### Table of band gaps for crystals of space group Cmc2_1 that contain oxygen

Calculated values, rev-vdW-DF2 in Quantum ESPRESSO: band gaps for 6 crystals of space group Cmc2_1 that contain oxygen, one row per crystal. I took the mean atomic mass from the formula, not from the calculations.

| crystal | mean atomic mass (u) | band gap (eV) |
|---|---|---|
| MgGeO2 | 32.23 | 1.847 |
| GaCuO2 | 41.32 | 0.000 |
| CdSnO2 | 65.78 | 0.294 |
| ZnSnO2 | 54.02 | 0.743 |
| ScHO2 | 19.49 | 4.427 |
| ZnGeO2 | 42.50 | 1.276 |

Crystals with a higher mean atomic mass mostly have a smaller band gap, though not in every case. ZnSnO2 and GaCuO2 do not fit the trend: mean atomic mass 54.02 u against 41.32 u, yet band gap 0.743 eV against 0.000 eV, so the band gap of ZnSnO2 is larger. The band gap runs from 0.000 eV for GaCuO2 up to 4.427 eV for ScHO2.